For 8 crystals that contain selenium, I give the density, volume per atom and band gap below. These are calculated values, obtained with r2SCAN as implemented in VASP 6.6.1. The column for mean atomic mass is derived from each formula, not computed.

```
crystal     structure  density (g/cm³)  mean atomic mass (u)  volume per atom (Å³)  band gap (eV)
Cd5Te4Se       I4/mmm              7.0                 115.1                  27.3          0.000
CdSn2Te2Se       P3m1              6.5                 114.0                  29.3          0.000
ZnPbSe2          P4mm              6.7                 107.6                  26.6          0.000
AgSbSe2          P3m1              5.3                  96.9                  30.2          0.656
ZrTi3Se8        P-4m2              5.0                  72.2                  24.2          0.000
MgZn2Se3         P3m1              4.6                  65.3                  23.8          2.114
Mg3ZnSe4         Cmmm              4.7                  56.8                  20.0          0.903
Ca2SeS          P-6m2              2.6                  47.8                  30.1          3.058
```

Crystals with a larger band gap mostly have a lower density, though not in every case. Compare AgSbSe2 with ZrTi3Se8: AgSbSe2 has the larger band gap (0.656 eV versus 0.000 eV), but a density (5.3 g/cm³) that is higher than that of ZrTi3Se8 (5.0 g/cm³).